**Calculated densities of crystals that contain nitrogen**

The table below gives the densities of 17 crystals that contain nitrogen, calculated with r2SCAN in VASP. I should add that the mean atomic mass comes from the formula, not from the calculations.

| crystal | mean atomic mass (u) | density (g/cm³) |
|---|---|---|
| Cs4BrN (P-43m) | 104.3 | 2.5 |
| Ta4RuN5 (P-6m2) | 89.5 | 13.8 |
| GdN (zinc blende) | 85.6 | 7.5 |
| Hf5TiC2N4 (C2/m) | 85.0 | 12.3 |
| ZrHfMoN3 (P3m1) | 67.9 | 10.0 |
| Ga6Sb2P3N (P3m1) | 64.1 | 5.0 |
| ScHfN2 (P4/mmm) | 62.9 | 9.2 |
| HfTi2Mo3N6 (P3m1) | 53.8 | 8.8 |
| HfTi5C2N2 (C2) | 47.0 | 6.5 |
| Ga5InN6 (P4/mmm) | 45.6 | 7.5 |
| BaCN2 (R-3m) | 44.3 | 3.6 |
| ZrVN2 (P3m1) | 42.5 | 6.8 |
| Y2ScBN4 (P2/m) | 36.2 | 4.9 |
| CaMgHN (I4_1md) | 19.8 | 2.5 |
| B2PN (P-4m2) | 16.7 | 3.2 |
| Li4HN (I4_1/a) | 7.1 | 1.2 |
| H4NF (P6_3mc) | 6.2 | 1.0 |

The density is highest for Ta4RuN5 and lowest for H4NF, at 13.8 g/cm³ and 1.0 g/cm³. The mean atomic mass and the density tend to rise together: crystals with a higher mean atomic mass mostly show a higher density. An exception can be seen in Cs4BrN, whose mean atomic mass (104.3 u) is higher than that of Ga5InN6 (45.6 u), while its density (2.5 g/cm³) is lower than that of Ga5InN6 (7.5 g/cm³). One might expect Cs4BrN to be denser than Ga5InN6, since its atoms are heavier. They are, however, spread over more room (69.21 Å³ per atom against 10.06 Å³), and this accounts for its lower density. Averaged over the 3 crystals that contain hydrogen, the density is 1.6 g/cm³. For the remaining crystals it is 7.3 g/cm³.